# Table of density of states near the Fermi level and lattice parameter a for crystals of the CsCl type

We calculated the density of states near the Fermi level and lattice parameter a of 13 crystals of the CsCl type with PBEsol. The calculations were run in CP2K, and the results are collected in the table below.

| crystal | DOS within 0.2 eV of the Fermi level (states/eV per atom) | a (Å) |
|---|---|---|
| MnPd | 0.51 | 3.08 |
| YMg | 1.24 | 3.79 |
| LuZn | 0.83 | 3.44 |
| LaHg | 1.35 | 3.86 |
| ZnNi | 0.58 | 2.85 |
| YNi | 0.64 | 3.34 |
| HfRu | 0.22 | 3.21 |
| ZnPd | 0.43 | 3.02 |
| ZnPt | 0.47 | 3.04 |
| LaMg | 1.00 | 3.95 |
| LiPd | 0.37 | 2.95 |
| ZrCu | 1.35 | 3.24 |
| LiAg | 0.30 | 3.11 |

Broadly, the density of states near the Fermi level follows the lattice parameter a: a larger lattice parameter a mostly goes with a higher density of states near the Fermi level. Compare HfRu with ZnNi: the lattice parameter a of HfRu is larger (3.21 Å against 2.85 Å), while its density of states near the Fermi level is lower (0.22 states/eV per atom against 0.58 states/eV per atom). This runs against the tendency.